Crystals with the fluorite structure: calculated minimum optical phonon frequency, lattice parameter a and maximum zone-centre phonon frequency without LO shift

Calculations with PET-OMat-S in UPET 0.3.1 were carried out for 7 crystals with the fluorite structure, and the resulting minimum optical phonon frequency, lattice parameter a and maximum zone-centre phonon frequency without LO shift are collected below.

```
crystal,min. optical phonon at Γ (cm⁻¹),a (Å),"max. phonon at Γ, no LO shift (cm⁻¹)"
BaF2,172,6.282,235.51
TaAl2,243,6.276,248.29
NiPt2,126,5.751,258.79
NiSi2,293,5.429,300.09
CaF2,235,5.517,306.12
SnO2,284,5.149,504.08
TiH2,1082,4.428,1271.90
```

At the ends of the range of the maximum zone-centre phonon frequency without LO shift stand TiH2 (1271.90 cm⁻¹) and BaF2 (235.51 cm⁻¹). A larger lattice parameter a mostly goes with a lower maximum zone-centre phonon frequency without LO shift. An exception is seen for CaF2 and NiSi2: CaF2 has the larger lattice parameter a of the two (5.517 Å against 5.429 Å), yet its maximum zone-centre phonon frequency without LO shift is higher (306.12 cm⁻¹ against 300.09 cm⁻¹).